What follows are the calculated minimum direct gaps of 10 crystals of two elements. The method was LDA, and the program was ABINIT 10.8.3. The crystal structures were relaxed beforehand with PBE+D3(BJ). The mean atomic mass needs no simulation. Each formula determines it.

| crystal | minimum direct gap (eV) | mean atomic mass (u) |
|---|---|---|
| PF5 (I4/m) | 5.8 | 21.0 |
| ZrS2 (CdI2 type) | 1.3 | 51.8 |
| TaF5 (I4/m) | 5.1 | 46.0 |
| MoSe2 (P6_3/mmc) | 1.5 | 84.6 |
| GaS (R-3m) | 1.3 | 50.9 |
| NbF5 (I4/m) | 4.5 | 31.3 |
| MgCl2 (R-3m) | 5.2 | 31.7 |
| MgI2 (R-3m) | 3.5 | 92.7 |
| BiF5 (I4/m) | 2.1 | 50.7 |
| MgBr2 (R-3m) | 4.1 | 61.4 |

There is a clear tendency here. The mean atomic mass is usually lower when the minimum direct gap is larger. MgI2 and GaS go against this tendency. MgI2 has the larger minimum direct gap, 3.5 eV against 1.3 eV. Yet its mean atomic mass is higher, 92.7 u against 50.9 u.